# Calculated change in volume per atom and substitution energy of point defects in crystals that contain vanadium

The table below lists the change in volume per atom and substitution energy of 13 point defects in crystals that contain vanadium, calculated at the PBEsol level with the unnamed code.

| crystal | crystal structure | defect | change in volume (%) | substitution energy (eV) |
|---|---|---|---|---|
| BiVO4 | I4_1/a | Ge-doped, cell of 24 atoms | -1.4 | 1.76 |
| Ta2VC3 | Immm | Ti-doped, cell of 30 atoms | -0.7 | -0.80 |
| CaV2O5 | Pmmn | Cr-doped, cell of 32 atoms | -0.4 | 1.79 |
| TiVSiGe | Pm | Zn-doped, −0.8% biaxial strain in the (010) plane, cell of 24 atoms | 0.2 | 0.35 |
| V2ZnO4 | I4_1/amd | Mn-doped, cell of 28 atoms | 0.2 | 1.75 |
| VIr3 | Cu3Au type | Ti-doped, cell of 32 atoms | 0.4 | -1.09 |
| V5Mo | P-3m1 | W-doped, cell of 36 atoms | 0.6 | -0.13 |
| V2O3 | R-3c | F-doped, cell of 40 atoms | 0.8 | 0.86 |
| Na3VO4 | I-42m | Mo-doped, cell of 32 atoms | 1.3 | 2.93 |
| Hf2TiVSi4 | Pm | Sc-doped, cell of 32 atoms | 1.6 | -1.14 |
| V5S4 | I4/m | Te-doped, cell of 27 atoms | 2.6 | 2.24 |
| ScVO4 | I4_1/amd | S-doped, cell of 36 atoms | 3.2 | 3.97 |
| MgVO2 | C2/m | Sr-doped, cell of 32 atoms | 4.5 | 1.56 |

- Among the crystals in the table, S-doped ScVO4 has the highest substitution energy (3.97 eV), whereas Sc-doped Hf2TiVSi4 has the lowest (-1.14 eV).
- The change in volume per atom does not follow the substitution energy in any evident way across this set.
- For the 7 crystals that contain oxygen, the mean substitution energy amounts to 2.09 eV, whereas the other crystals have a mean of -0.09 eV.

The defects considered here are neutral, with energies given for atoms exchanged with the pure elements.